### Calculated elastic constants C12 of crystals that contain nickel

This table collects calculated elastic constants C12 for 10 crystals that contain nickel, obtained with SevenNet-l3i5 as implemented in SevenNet. The mean atomic mass is not a result of the calculations but follows directly from the formula.

```
crystal              mean atomic mass (u)  C12 (GPa)
MnNi6Pt (P4/mmm)                    75.27     162.37
Sr2Ni2O5 (P4/mmm)                   41.40      50.42
AlNi7 (I4/mmm)                      54.73     161.52
NiW2 (fluorite)                    142.12     240.50
Ni3Se2S (P3m1)                      61.01      85.89
Ti2Al5Ni2Rh5 (P4mm)                 61.61     174.29
MgNi4Si (P-6m2)                     47.86     189.03
CoNiPt2 (I-4m2)                    126.95     219.35
CoNi2SO6 (R3)                       30.44      96.04
CoNi3W8 (Pm-3m)                    142.14     190.09
```

Crystals with a higher mean atomic mass mostly have a higher elastic constant C12 as well. Compared with MgNi4Si, MnNi6Pt has the higher mean atomic mass (75.27 u against 47.86 u), but its elastic constant C12, 162.37 GPa, is lower than the 189.03 GPa of MgNi4Si. Although the mean atomic mass of Ni3Se2S (61.01 u) is close to that of Ti2Al5Ni2Rh5 (61.61 u), their elastic constant C12 differs clearly, at 85.89 GPa and 174.29 GPa. Of all entries, NiW2 has the highest elastic constant C12 (240.50 GPa) and Sr2Ni2O5 the lowest (50.42 GPa).